Calculations with revTPSS in VASP 6.6.1 give the band gaps of the 9 crystals that contain lead listed in the table below. All crystal structures were first relaxed with a different method, namely rev-vdW-DF2, and then used in these calculations. The mean atomic mass needs no calculation of this kind, since the formula determines it.

```
crystal      structure  mean atomic mass (u)  band gap (eV)
ZnWPb2O5          P3m1                 82.62           0.00
WPbTe2S2          P3m1                118.39           0.00
Pb2SeS            R-3m                131.36           0.38
ZnSnPb2O5         P3m1                 75.39           0.00
Pb2SeS            Amm2                131.36           0.82
Pb8Te2Se3S3         Pm                140.37           0.40
Si4Ge4PbC          R3m                 62.21           0.00
BaPbO2            Pma2                 94.13           1.71
CaPbCl4         P4/nmm                 64.85           3.34
```

In this set of crystals, knowing the band gap tells us little about the mean atomic mass. The two show no clear connection.